Calculated volume per atom, band gap and formation energy for crystals of space group P-43m

Below you'll find 9 crystals of space group P-43m with their volume per atom, band gap and formation energy. These are calculated values. The method was LDA, run in CP2K 2026.2. Mean atomic mass needs no calculation here. The formula alone gives it.

```
crystal   volume per atom (Å³)  mean atomic mass (u)  band gap (eV)  formation energy (eV/atom)
AlB3N4                     6.8                    14           3.57                       -1.38
Si4GeC3                   12.3                    28           0.00                        0.21
Si4Ge3C                   17.4                    43           0.00                        0.22
Si7Ge                     19.8                    34           0.35                        0.01
Al3InP4                   21.1                    40           1.65                       -0.53
Mg3ZnS4                   21.5                    33           2.72                       -1.29
Ga4Sb3As                  26.4                    90           0.00                       -0.18
Hg4TeSe3                  29.5                   146           0.00                       -0.18
Hg4Te3Se                  32.4                   158           0.00                       -0.15
```

The largest volume per atom belongs to Hg4Te3Se, with 32.4 Å³. The smallest belongs to AlB3N4, with 6.8 Å³. Crystals with a higher mean atomic mass mostly have a larger volume per atom as well. It is a tendency, not a strict rule. Si4Ge3C is one case that doesn't fit. Its mean atomic mass of 43 u is higher than the 33 u of Mg3ZnS4. Its volume per atom of 17.4 Å³ is smaller than the 21.5 Å³ of Mg3ZnS4. With LDA, calculated band gaps usually come out smaller than measured ones.